Below are MACE-MPA-0+D3(BJ) results for 14 films that contain phosphorus. The calculations were run in MACE and give the surface energy and mean nearest-neighbour distance of each crystal.

| crystal | crystal structure | film | surface energy (J/m²) | mean nearest-neighbour distance (Å) |
|---|---|---|---|---|
| In5As3P2(11-20) | R3m | 4.2 Å | 0.619 | 2.559 |
| In2AsP(11-20) | R3m | 4.3 Å | 0.625 | 2.536 |
| In3AsP2(11-20) | P3m1 | 4.2 Å | 0.642 | 2.526 |
| CaCdGeP2(11-20) | P6_3mc | 4.0 Å | 0.767 | 2.529 |
| Al3SbAsP(010) | Cm | 8.2 Å | 0.843 | 2.398 |
| GaIn2P3(010) | Imm2 | 6.1 Å | 0.860 | 2.451 |
| Al2InAsP2(100) | Imm2 | 8.0 Å | 0.883 | 2.382 |
| Al4InSb4P(100) | I-4 | 4.8 Å | 0.899 | 2.606 |
| AlInP2(11-20) | R3m | 6.0 Å | 0.912 | 2.380 |
| Ga5As2P3(100) | I-4m2 | 5.9 Å | 0.929 | 2.355 |
| AlGa4P5(100) | I-4m2 | 5.8 Å | 1.022 | 2.323 |
| AgP2(001) | P2_1/c | 7.1 Å | 1.163 | 2.254 |
| BP(110) | zinc blende | 11.2 Å | 2.217 | 1.906 |
| P3N5(100) | Imm2 | 5.2 Å | 2.688 | 1.560 |

Crystals with a larger mean nearest-neighbour distance tend to have a lower surface energy. The trend is not strict. An example against the trend is Al4InSb4P(100). Its mean nearest-neighbour distance of 2.606 Å exceeds the 2.526 Å of In3AsP2(11-20). Its surface energy of 0.899 J/m² is nonetheless higher than that of In3AsP2(11-20), which is 0.642 J/m². Of all crystals listed, Al4InSb4P(100) has the largest mean nearest-neighbour distance (2.606 Å). P3N5(100) has the smallest mean nearest-neighbour distance (1.560 Å).